Notes on distance to the site's neighbours and change in volume per atom in point defects in crystals that contain cadmium

Table of distance to the site's neighbours and change in volume per atom, calculated with PBE in VASP, covering 12 point defects in crystals that contain cadmium.

| crystal | crystal structure | defect | mean distance to neighbours (Å) | change in volume (%) |
|---|---|---|---|---|
| CdSnS3 | R-3 | Tl-doped, cell of 30 atoms | 2.75 | 2.082 |
| MgCdPCl | I2_12_12_1 | Se-doped, cell of 32 atoms | 2.65 | 1.566 |
| Zn2Cd3HgS6 | Cm | In-doped, cell of 36 atoms | 2.52 | 1.050 |
| Mg2CdO3 | P-3m1 | N-doped, cell of 24 atoms | 2.26 | 0.722 |
| Zn2CdSeS2 | Cm | 8.33% P | 2.41 | 0.061 |
| ZnCd3O4 | P-43m | Mg-doped, cell of 32 atoms | 2.00 | -0.091 |
| ZnCd3Te2Se2 | P3m1 | Al-doped, cell of 32 atoms | 2.67 | -0.441 |
| Zn5Cd2O7 | R3m | 14.3% N | 2.01 | -0.543 |
| Cd4Hg2Se3S3 | P3m1 | 25% Ga | 2.51 | -0.842 |
| MgCd | P3m1 | 16.7% Li | 3.11 | -1.440 |
| Cd3Hg2Te5 | I-4m2 | 10% As | 2.63 | -2.457 |
| ZnCd2TeSeS | Pmm2 | N-doped, cell of 24 atoms | 2.11 | -4.233 |

Sorting by change in volume per atom does not put the distance to the site's neighbours in any recognisable order. Mean change in volume per atom: -2.377 % for the 3 crystals that contain tellurium, 0.285 % for the rest.